We calculate the lattice parameter a and density of 13 crystals of space group P3_121 with PET-OMAD-S in UPET 0.3.1 and collect the values in the table below. The mean atomic mass does not come from the calculations. It follows from the formula.

```
crystal  a (Å)  mean atomic mass (u)  density (g/cm³)
HfO2      6.13                  70.2              4.8
SnO2      5.23                  50.2              5.1
Ga2O3     5.18                  37.5              4.7
Al2O3     5.07                  20.4              2.8
AlPO4     4.99                  20.3              2.5
GeO2      4.98                  34.9              4.3
SiO2      4.96                  20.0              2.6
CdTe      4.53                 120.0              6.6
B2O3      4.35                  13.9              2.5
CdSe      4.19                  95.7              6.4
BeH2      4.11                   3.7              0.8
CdS       4.01                  72.2              5.5
HgS       3.86                 116.3              9.5
```

Knowing the lattice parameter a tells us little about the density here. The lattice parameter a barely separates CdSe (4.19 Å) from BeH2 (4.11 Å), while the density does: 6.4 g/cm³ against 0.8 g/cm³. Of all entries, HfO2 reaches the largest lattice parameter a (6.13 Å), while HgS stays at the smallest (3.86 Å). The series SiO2 4.96 Å, GeO2 4.98 Å, SnO2 5.23 Å replaces one element by the next heavier member of its group, and the lattice parameter a increases each time.